Below are the formation energy, volume per atom and density of 14 crystals that contain boron. They were calculated with PBE. The program was the unnamed code. The mean atomic mass is not a result of the calculations. It follows from the formula of each crystal. Volumes from PBE tend to be slightly larger than measured ones. As a result, the densities come out slightly too low.

```
crystal,structure,formation energy (eV/atom),volume per atom (Å³),density (g/cm³),mean atomic mass (u)
In3BAs2P2,R3m,0.0178,24.12,4.9,71
AlGa3B2P6,Cm,-0.2845,17.49,3.5,37
GaB5Sb2As4,Cm,0.2013,16.82,5.5,56
B2SbN,P3m1,0.8113,12.18,5.4,39
ScNb2VB4,P1,-0.6751,11.21,6.0,41
Pt2BC2,I4/mmm,0.9302,10.72,13.2,85
NbBC2,R3m,0.5232,10.31,5.1,32
Al7BN8,P3m1,-1.2376,10.01,3.2,19
Si2B13,R-3m,0.2562,9.04,2.4,13
Al2BN3,Cm,-1.0805,8.99,3.3,18
NbMnB4,Pmmm,-0.4677,8.59,6.2,32
MnAl2B6,R-3m,-0.1064,8.10,4.0,19
FeCoB2,Cc,-0.3612,7.83,7.2,34
MnFeB8,P2/m,-0.2358,7.22,4.5,20
```

The largest volume per atom belongs to In3BAs2P2. The smallest volume per atom belongs to MnFeB8. Where the volume per atom is larger, the mean atomic mass is usually higher too. Al7BN8 and FeCoB2 go against this tendency. The volume per atom of Al7BN8 is larger, at 10.01 Å³ against 7.83 Å³. Yet its mean atomic mass is lower, at 19 u against 34 u. The comparison of AlGa3B2P6 with Pt2BC2 also runs against the tendency. The volume per atom is 17.49 Å³ for AlGa3B2P6 and 10.72 Å³ for Pt2BC2, so it is larger for AlGa3B2P6. The mean atomic mass is 37 u for AlGa3B2P6 and 85 u for Pt2BC2, so it is lower for AlGa3B2P6.